Crystals of three elements: effective electron mass, band gap and effective hole mass

Below are effective electron mass, band gap and effective hole mass of 6 crystals of three elements. None of the values is measured. They were computed in FLEUR with LDA (VWN). The geometries are r2SCAN-relaxed.

| crystal | electron mass (mₑ) | band gap (eV) | hole mass (mₑ) |
|---|---|---|---|
| Na3TaS4 (I-43m) | 1.163 | 2.068 | 0.830 |
| LiTaO2 (P6_3/mmc) | 1.405 | 1.871 | 0.661 |
| SiPb2O4 (I4/mmm) | 0.323 | 1.100 | 0.834 |
| B3AsP2 (P3m1) | 0.310 | 1.032 | 0.268 |
| Tl3SbBr6 (Fm-3m) | 0.157 | 0.794 | 0.083 |
| CsSnBr3 (cubic perovskite) | 0.105 | 0.439 | 0.047 |

Na3TaS4 has the largest band gap in the table: 2.068 eV. CsSnBr3 has the smallest: 0.439 eV. Sorting by band gap roughly sorts by effective electron mass too. The crystals with a larger band gap mostly show a larger effective electron mass. Not every pair fits. For Na3TaS4, the band gap is 2.068 eV, larger than the 1.871 eV of LiTaO2. Its effective electron mass of 1.163 mₑ is smaller than the 1.405 mₑ of LiTaO2.